## Computed basal-plane Drude plasma energy and basal-plane product of resistivity and mean free path across crystals that contain silicon

Here you will find 6 crystals that contain silicon with their basal-plane Drude plasma energy and basal-plane product of resistivity and mean free path, each value calculated using PBE as implemented in VASP 6.6.1. The geometries used here come from an earlier relaxation with PBEsol, not with the method that produced the tabulated values.

```
crystal   structure  basal-plane Drude plasma energy (eV)  basal-plane product of resistivity and mean free path (×10⁻¹⁶ Ω m²)
IrRuSiGe       P4mm                                 6.071                                                                10.38
NiRuSiGe       P4mm                                 5.167                                                                11.35
VSi2         I4/mmm                                 5.054                                                                10.69
TaSiC2          R3m                                 3.775                                                                16.96
WSi2         I4/mmm                                 2.625                                                                52.28
MoSi2        I4/mmm                                 2.191                                                                59.88
```

At 59.88 ×10⁻¹⁶ Ω m², MoSi2 tops the table in basal-plane product of resistivity and mean free path, while IrRuSiGe sits at the bottom with 10.38 ×10⁻¹⁶ Ω m². The basal-plane Drude plasma energy mostly runs against the basal-plane product of resistivity and mean free path. Crystals whose basal-plane product of resistivity and mean free path is larger generally show a lower basal-plane Drude plasma energy. The trend does not hold for NiRuSiGe compared with VSi2. Although NiRuSiGe has the larger basal-plane product of resistivity and mean free path, 11.35 ×10⁻¹⁶ Ω m² against 10.69 ×10⁻¹⁶ Ω m², its basal-plane Drude plasma energy of 5.167 eV is higher than the 5.054 eV of VSi2.